Mean nearest-neighbour distance and surface energy for a set of films with (001) faces that contain silicon

For this exercise I calculated the mean nearest-neighbour distance and surface energy of 13 films with (001) faces that contain silicon with MACE-MPA-0, running MACE 0.3.16, and collected the results in the table below.

| crystal | crystal structure | film | mean nearest-neighbour distance (Å) | surface energy (J/m²) |
|---|---|---|---|---|
| PdSi(001) | P2_13 | 7.3 Å | 2.4862 | 0.74 |
| CaSi(001) | Cmcm | 11.7 Å | 2.7367 | 0.84 |
| Al2SiO5(001) | Cmcm | 9.1 Å | 1.7303 | 1.24 |
| PdPtSi2(001) | P2_1/m | 18.2 Å | 2.4338 | 1.35 |
| CoNi2Si6(001) | Immm | 5.7 Å | 2.3157 | 1.37 |
| PtSi(001) | Pnma | 14.8 Å | 2.4321 | 1.39 |
| Ta2NbSi3Ge3(001) | C2 | 6.7 Å | 2.6562 | 1.61 |
| HfTa2Si6(001) | C222 | 13.3 Å | 2.5968 | 1.95 |
| FeSi(001) | P2_13 | 4.5 Å | 2.2604 | 1.98 |
| WMo2Si6(001) | C222 | 6.6 Å | 2.5563 | 2.02 |
| Ru2Si(001) | Pnma | 7.4 Å | 2.4412 | 2.33 |
| CrMoSiGe(001) | P2_1 | 14.5 Å | 2.4506 | 2.49 |
| W3Si4Ge2(001) | C2/m | 9.0 Å | 2.5432 | 2.56 |

Sorting the table by mean nearest-neighbour distance does not bring the surface energy values into any recognizable order. The mean nearest-neighbour distance ranges from 1.7303 Å for Al2SiO5(001) up to 2.7367 Å for CaSi(001).